Listed are 6 crystals of four elements together with their effective hole mass and band gap. The values were calculated in SIESTA with PBEsol. Relaxation of the crystal structures had been carried out beforehand with rev-vdW-DF2. While the other quantities are calculated, the mean atomic mass is fixed by the chemical formula.

| crystal | structure | hole mass (mₑ) | mean atomic mass (u) | band gap (eV) |
|---|---|---|---|---|
| MnGeBi2Te5 | P3m1 | 0.10 | 131.5 | 0.6 |
| ScGeSb3Te7 | P3m1 | 0.10 | 114.7 | 0.4 |
| ScGe2SbTe5 | P3m1 | 0.12 | 105.6 | 0.4 |
| TaPb2BiO6 | Pmm2 | 1.34 | 90.0 | 1.3 |
| TaAlPb2O6 | P4/mmm | 0.47 | 71.8 | 1.4 |
| AlB3P2N2 | Pmm2 | 0.36 | 18.7 | 0.5 |

Averaged over the 3 crystals that contain tellurium, the effective hole mass is 0.11 mₑ. For the others it is 0.72 mₑ. A tendency can be seen for the effective hole mass to be smaller in those crystals whose mean atomic mass is higher. An exception is TaPb2BiO6 compared with AlB3P2N2: its mean atomic mass is higher, 90.0 u against 18.7 u, yet its effective hole mass, 1.34 mₑ, is larger than the 0.36 mₑ of AlB3P2N2.